Using PBEsol in VASP 6.6.1, we calculated the Poisson's ratio and longitudinal speed of sound of 10 crystals of space group F-43m that contain germanium, and the results are listed below. Calculations of this kind say nothing about whether all these crystals can be made. Some of them exist only as predictions.

| crystal | Poisson's ratio | longitudinal speed of sound (km/s) |
|---|---|---|
| TlAgGeF6 | 0.4226 | 3.2 |
| CsNaGeF6 | 0.3258 | 3.5 |
| SiGe6O8 | 0.2638 | 4.2 |
| Li2ZnGe | 0.1828 | 5.0 |
| Li2CuGe | 0.2172 | 5.2 |
| MnCoRhGe | 0.3373 | 5.8 |
| HfGeO4 | 0.4138 | 6.0 |
| GeSn5N8 | 0.2537 | 6.7 |
| Ni4SiGeO8 | 0.3290 | 7.5 |
| Mg4SiGeO8 | 0.2428 | 9.0 |

Of all entries, TlAgGeF6 has the highest Poisson's ratio at 0.4226, and Li2ZnGe has the lowest Poisson's ratio at 0.1828. For these crystals, longitudinal speed of sound and Poisson's ratio do not follow each other in any clear way.